The table lists the band gap and effective hole mass of 10 crystals that contain lead, as calculated at the r2SCAN level with VASP. The calculations were based on structures relaxed in advance with r2SCAN+rVV10. Unlike the other quantities, the mean atomic mass follows from the composition alone and was not obtained from the calculations.

\begin{tabular}{lrrrr}
\hline
crystal & structure & band gap (eV) & hole mass (mₑ) & mean atomic mass (u) \\
\hline
Ge3PbTe4 & Pm & 0.30 & 0.2 & 116.9 \\
SrPb3O4 & Pm & 2.22 & 1.0 & 96.7 \\
MgPbO2 & P4mm & 2.16 & 1.3 & 65.9 \\
CdPbO2 & P4mm & 0.47 & 1.0 & 87.9 \\
Ge3PbS4 & Pm & 1.08 & 1.2 & 69.2 \\
MgCdPb2O4 & I4mm & 0.60 & 1.1 & 76.9 \\
Pb2OF2 & C2/m & 3.16 & 0.8 & 93.7 \\
Ge3PbSe4 & Pm & 0.94 & 0.5 & 92.6 \\
CdGePb2O4 & I4mm & 0.69 & 2.3 & 82.9 \\
ZnPbS2 & P3m1 & 1.00 & 0.6 & 84.2 \\
\hline
\end{tabular}

The extremes of the effective hole mass are given by CdGePb2O4 with 2.3 mₑ at the upper end and by Ge3PbTe4 with 0.2 mₑ at the lower end. Where the effective hole mass is larger, the mean atomic mass is mostly lower. A departure from this tendency is seen for SrPb3O4 and ZnPbS2. Although the effective hole mass of SrPb3O4 (1.0 mₑ) is larger than that of ZnPbS2 (0.6 mₑ), its mean atomic mass is higher, at 96.7 u against 84.2 u. An exception is likewise recorded for CdGePb2O4 relative to Ge3PbS4. The larger effective hole mass belongs to CdGePb2O4, at 2.3 mₑ against 1.2 mₑ, yet a mean atomic mass of 82.9 u is obtained for CdGePb2O4, which is higher than the 69.2 u of Ge3PbS4. Descending one group in the series Ge3PbS4 1.2 mₑ, Ge3PbSe4 0.5 mₑ, Ge3PbTe4 0.2 mₑ, with all other elements unchanged, leads to a lower effective hole mass at each step. When the crystals are divided according to whether they contain cadmium, mean effective hole masses of 1.5 mₑ (for the 3 that do) and 0.8 mₑ (for the others) are found.